For 13 point defects in crystals that contain silicon I have computed the maximum shift of a host atom, outward shift of the neighbours and defect formation energy with MACE-MPA-0, using MACE 0.3.16. The results are collected in the table below.

```
crystal    crystal structure                                                       defect  max. shift of a host atom (Å)  mean outward shift of neighbours (Å)  defect formation energy (eV)
Si3Sn                   P3m1         Si vacancy (next to 1 Si and 3 Sn), cell of 35 atoms                            0.5                                  -0.3                           0.8
SiGe7                   P3m1                   Ge vacancy (site 2 of 7), cell of 31 atoms                            0.4                                  -0.3                           1.8
Na2SiO3               Cmc2_1                    O vacancy (4-fold site), cell of 35 atoms                            0.4                                  -0.3                           6.3
Si9Ge3N16                 P1                   N vacancy (site 8 of 16), cell of 27 atoms                            0.1                                  -0.1                           4.6
Hf2Ni2Si3               Cmcm                   Si vacancy (6-fold site), cell of 27 atoms                            0.1                                   0.0                           3.1
Hf2Si                 I4/mcm                                 Si vacancy, cell of 23 atoms                            0.0                                   0.0                           3.6
SiGeO4               P-42_1m                          Ge-on-Si antisite, cell of 24 atoms                            0.1                                   0.1                           3.1
Si2Ge3Sn                P3m1  Sn-on-Ge antisite (next to 1 Si and 3 Sn), cell of 24 atoms                            0.1                                   0.1                           0.5
SiGe7Sn4                P3m1            Sn-on-Ge antisite (site 1 of 7), cell of 36 atoms                            0.2                                   0.1                           0.3
TiVCo2Si2             Pmn2_1            Si-on-Co antisite (site 2 of 2), cell of 24 atoms                            0.2                                   0.1                           0.9
Si4Ge3Sn3                R3m  Sn-on-Ge antisite (next to 1 Si and 3 Sn), cell of 30 atoms                            0.2                                   0.1                           0.4
HfSi3O8                 C2/m                   Si vacancy (site 2 of 2), cell of 23 atoms                            0.2                                   0.1                          12.6
TiSiN2O                 P2_1                                 Ti vacancy, cell of 29 atoms                            0.8                                   0.3                           9.9
```

Of the crystals in the table, the Si vacancy in HfSi3O8 has the highest defect formation energy, 12.6 eV, and the Sn-on-Ge antisite in SiGe7Sn4 the lowest, 0.3 eV. Between defect formation energy and maximum shift of a host atom the table shows no evident connection. If I take only the 4 crystals that contain oxygen, the mean defect formation energy comes to 8.0 eV. The remaining crystals give a mean of 1.8 eV. The defects are neutral, and their energies are for atoms exchanged with the pure elements.